# Calculated densities of states near the Fermi level for crystals of the NiAs type

We calculated the densities of states near the Fermi level of 8 crystals of the NiAs type with MS2. The calculations were run in GPAW, and the results are collected in the table below. Before these calculations, the structures had been relaxed with another method, PBE. The mean atomic mass is not a result of the calculations. It follows directly from the chemical formula.

| crystal | DOS within 0.2 eV of the Fermi level (states/eV per atom) | mean atomic mass (u) |
|---|---|---|
| VP | 0.6 | 40.96 |
| SiGe | 0.4 | 50.36 |
| CrTe | 1.2 | 89.80 |
| FeTe | 0.9 | 91.72 |
| CdTe | 0.2 | 120.00 |
| ZnTe | 0.3 | 96.49 |
| HfN | 0.3 | 96.25 |
| PdSe | 0.5 | 92.70 |

The highest density of states near the Fermi level in the table belongs to CrTe (1.2 states/eV per atom). The lowest density of states near the Fermi level belongs to CdTe (0.2 states/eV per atom). The density of states near the Fermi level and the mean atomic mass tend to run in opposite directions here. Where the density of states near the Fermi level is higher, the mean atomic mass is mostly lower. CrTe and VP show an exception. The density of states near the Fermi level is higher for CrTe (1.2 states/eV per atom, against 0.6 states/eV per atom for VP), yet the mean atomic mass of CrTe is higher: 89.80 u against 40.96 u. Another case that does not follow the tendency involves FeTe and SiGe. With 0.9 states/eV per atom, the density of states near the Fermi level of FeTe is higher than the 0.4 states/eV per atom of SiGe, while the mean atomic mass of FeTe is higher, 91.72 u against 50.36 u.